Point defects in crystals that contain indium, with calculated distance to the site's neighbours and change in volume per atom

This entry gives distance to the site's neighbours and change in volume per atom for 8 point defects in crystals that contain indium. The values come from PET-MAD-S 1.6 calculations in UPET 0.3.1.

```
crystal    crystal structure                      defect  mean distance to neighbours (Å)  change in volume (%)
InSnO4                 I-4m2  Ga-doped, cell of 30 atoms                             1.97                -1.739
GaInCu2O4              P-3m1  Si-doped, cell of 32 atoms                             1.86                -1.392
ScInCu2              Heusler  Al-doped, cell of 32 atoms                             2.62                -1.172
In7Pt3                 Im-3m                    3.57% Ga                             2.84                -0.729
GaInAs2                P-4m2  Mg-doped, cell of 32 atoms                             2.57                -0.612
In2SbP                   R3m  Cd-doped, cell of 28 atoms                             2.68                -0.571
InAg3                  P-6m2                    16.7% Au                             2.99                 0.309
InSb             zinc blende  Pb-doped, cell of 32 atoms                             2.94                 0.923
```

Distance to the site's neighbours ranges from 1.86 Å for Si-doped GaInCu2O4 to 2.99 Å for InAg3 with 16.7% Au. Change in volume per atom and distance to the site's neighbours tend to rise together. Where the change in volume per atom is larger, the distance to the site's neighbours is mostly larger. Compare Si-doped GaInCu2O4 with Ga-doped InSnO4. Si-doped GaInCu2O4 has the larger change in volume per atom (-1.392 % against -1.739 %), but its distance to the site's neighbours is smaller (1.86 Å against 1.97 Å).